# Calculated work function and density of states near the Fermi level for films with (11-20) faces that contain oxygen

Using the unnamed code with PBEsol, we computed the work function and density of states near the Fermi level of 8 films with (11-20) faces that contain oxygen. The table summarizes the results.

| crystal | crystal structure | film | work function (eV) | DOS within 0.2 eV of the Fermi level (states/eV per atom) |
|---|---|---|---|---|
| RuO3(11-20) | P6_322 | 7.1 Å | 6.59 | 0.56 |
| LiOsO3(11-20) | R-3c | 7.6 Å | 5.24 | 0.37 |
| La2CoCuO6(11-20) | R-3 | 5.5 Å | 5.15 | 0.39 |
| LiNiSO(11-20) | P3m1 | 6.0 Å | 4.98 | 0.55 |
| W2CO(11-20) | P3m1 | 5.9 Å | 4.31 | 0.40 |
| MoGeO2(11-20) | R-3m | 5.6 Å | 4.21 | 0.28 |
| Ti6NO2(11-20) | P-31m | 5.1 Å | 3.48 | 1.53 |
| ZrHfCO(11-20) | R3m | 8.1 Å | 3.34 | 0.52 |

Of all entries, RuO3(11-20) has the largest work function, at 6.59 eV, and ZrHfCO(11-20) the smallest, at 3.34 eV. For these crystals, knowing the work function says little about the density of states near the Fermi level.